This entry collects calculated values of the elastic constant C44, elastic constant C12, elastic constant C11 and mean nearest-neighbour distance for 12 crystals of space group P3m1. All calculations were carried out in LAMMPS at the Stillinger-Weber level.

```
crystal,C44 (GPa),C12 (GPa),C11 (GPa),mean nearest-neighbour distance (Å)
Zn6Se5S,29,50.0,106,2.43
ZnCdHg2S4,27,55.0,121,2.45
Hg6Se5S,18,42.4,82,2.61
Hg8Se3S5,20,48.6,93,2.55
Zn3CdSe4,24,46.0,113,2.47
Cd6Se5S,30,34.1,100,2.59
CdHg2Te2Se,16,34.0,71,2.71
Cd8Te4SeS3,25,31.6,81,2.61
ZnCd2Hg3Te6,14,33.8,71,2.75
Cd4HgS5,34,37.9,115,2.53
Zn2Cd4Se5S,27,40.3,111,2.51
Zn3CdS4,26,57.1,128,2.35
```

In general, a higher elastic constant C12 goes together with a smaller mean nearest-neighbour distance in this set, although the relation is not strict. One departure from this pattern concerns Hg6Se5S and Cd4HgS5. The elastic constant C12 of Hg6Se5S is higher (42.4 GPa against 37.9 GPa), while its mean nearest-neighbour distance is larger (2.61 Å against 2.53 Å). The series Zn6Se5S 50.0 GPa, Cd6Se5S 34.1 GPa, Hg6Se5S 42.4 GPa differs only in one element, taken from successive rows of the same group, but the elastic constant C12 shows no monotonic trend along it.